**Ionisation energy and band gap of films that contain silicon: calculated values**

The following table gives calculated values of the ionisation energy and band gap for 7 films that contain silicon. All calculations were carried out with vdW-DF-cx in SIESTA. All structures used here had first been relaxed with PBE.

```
crystal         crystal structure              film  ionisation energy (eV)  band gap (eV)
Al4SiC2(11-20)               R-3m             7.1 Å                   4.072           0.28
Si2Ge(001)                   C2/m  11.5 Å, H-capped                   4.560           0.94
ZnSiN2(11-20)                 R3m             9.2 Å                   5.347           1.20
SiGe(100)                    Pmma   7.9 Å, H-capped                   4.651           1.37
SiGeO4(001)                P2_1/c             9.4 Å                   7.082           2.47
Si2N2O(010)                Cmc2_1             5.5 Å                   6.428           2.52
Y2Si2O7(110)                 C2/m            16.3 Å                   6.203           4.33
```

Where the ionisation energy was higher, the band gap was mostly larger too. This did not hold for SiGeO4(001) and Y2Si2O7(110). The ionisation energy of SiGeO4(001) was higher (7.082 eV against 6.203 eV), while its band gap was smaller (2.47 eV against 4.33 eV).